Calculated with PBEsol in VASP, the density and basal-plane Drude plasma energy of 12 crystals of two elements are listed here.

```
crystal  structure  density (g/cm³)  basal-plane Drude plasma energy (eV)
LiBi        P4/mmm              7.8                                 9.668
Pt2Rh       I4/mmm             18.8                                 8.337
InCu5          R32              9.3                                 7.550
NbV         P4/mmm              7.8                                 7.276
Li3Zn2        R-3m              3.4                                 7.194
AlCu          P3m1              5.6                                 6.857
CoRu         P-6m2             11.0                                 6.605
CoRu         P-3m1             11.1                                 6.413
Ta3C2        P-3m1             14.9                                 4.653
Ag3Pd2       P-3m1             10.0                                 4.345
NbTe2    CdI2 type              7.6                                 4.287
Ga2Re     P6_3/mmc             11.4                                 3.818
```

Basal-plane Drude plasma energy and density show no clear relation in this table. At the ends of the basal-plane Drude plasma energy range stand Ga2Re, with 3.818 eV, and LiBi, with 9.668 eV.